In the following table, 7 crystals that contain zinc are compared by their mean nearest-neighbour distance, Poisson's ratio and Fermi velocity, each value calculated with WC in GPAW.

```
crystal   structure  mean nearest-neighbour distance (Å)  Poisson's ratio  mean Fermi velocity (×10⁵ m/s)
LaZn      CsCl type                                3.197           0.2879                             4.3
ZrZn3    Cu3Au type                                2.834           0.2977                             4.2
NbZn3    Cu3Au type                                2.744           0.2575                             5.5
ZnAu      CsCl type                                2.719           0.4170                            15.2
ZnAg      CsCl type                                2.703           0.3931                            14.6
VZn3     Cu3Au type                                2.665           0.2675                             3.7
LiZn      CsCl type                                2.644           0.3072                            10.5
```

- On the whole, a higher Fermi velocity goes with a higher Poisson's ratio in this table.
- For NbZn3 and ZrZn3 the tendency does not hold. With 5.5 ×10⁵ m/s, the Fermi velocity of NbZn3 is higher than the 4.2 ×10⁵ m/s of ZrZn3, yet its Poisson's ratio, 0.2575, is lower than 0.2977.
- A mean Poisson's ratio of 0.3513 is found for the 4 crystals that belong to the CsCl type, compared with 0.2742 for the others.
- The Poisson's ratio spans from 0.2575 for NbZn3 up to 0.4170 for ZnAu.